Product of resistivity and mean free path and elastic constant C11 for a set of crystals with the half-Heusler structure

For this part of the work we calculated the product of resistivity and mean free path and elastic constant C11 of 8 crystals with the half-Heusler structure, using PBEsol as implemented in the unnamed plane-wave code, and the results are collected in the table below.

```
crystal  resistivity × mean free path (×10⁻¹⁶ Ω m²)  C11 (GPa)
CoPtSi                                         8.85      377.6
CuAgPt                                        22.78      189.2
InNiSn                                        10.75      159.4
InNiSb                                        13.83      157.5
NiSnSb                                         9.21      152.1
CuAgSn                                         8.46      122.4
AlCuAg                                         6.95      116.5
InCuAg                                         7.81      107.5
```

- As the product of resistivity and mean free path becomes larger, the elastic constant C11 generally becomes higher as well, though a few crystals may depart from this pattern.
- This tendency does not hold everywhere. InNiSb has a larger product of resistivity and mean free path than CoPtSi (13.83 ×10⁻¹⁶ Ω m² against 8.85 ×10⁻¹⁶ Ω m²), yet its elastic constant C11 of 157.5 GPa is lower than the 377.6 GPa of CoPtSi.
- The elastic constant C11 ranges from 107.5 GPa for InCuAg up to 377.6 GPa for CoPtSi.